Below are the lattice parameter b, density and mean nearest-neighbour distance for 12 crystals of space group P2/m that contain sulfur. All values were calculated with MACE-MPA-0 using MACE 0.3.16.

```
crystal    b (Å)  density (g/cm³)  mean nearest-neighbour distance (Å)
Hg4Te2SeS  4.199             9.18                                2.929
MgPb7S8    4.185             6.87                                2.858
Pb4TeSeSO  4.305             7.94                                2.749
ScInSeS2   3.694             4.30                                2.596
La4S3O3    3.942             5.32                                2.564
GaHgS2Cl   3.503             4.93                                2.521
NaW2S4     3.225             6.45                                2.493
NaV2S4     3.328             3.14                                2.443
TaNbS5     3.969             3.89                                2.317
CrCuWS4    3.333             5.06                                2.298
Mg6SO5     3.143             3.28                                2.134
CrMoC2S2   2.948             4.89                                2.054
```

A larger lattice parameter b mostly goes with a larger mean nearest-neighbour distance in this table. Compare TaNbS5 with GaHgS2Cl. The lattice parameter b of TaNbS5 is larger (3.969 Å against 3.503 Å), while its mean nearest-neighbour distance is smaller (2.317 Å against 2.521 Å).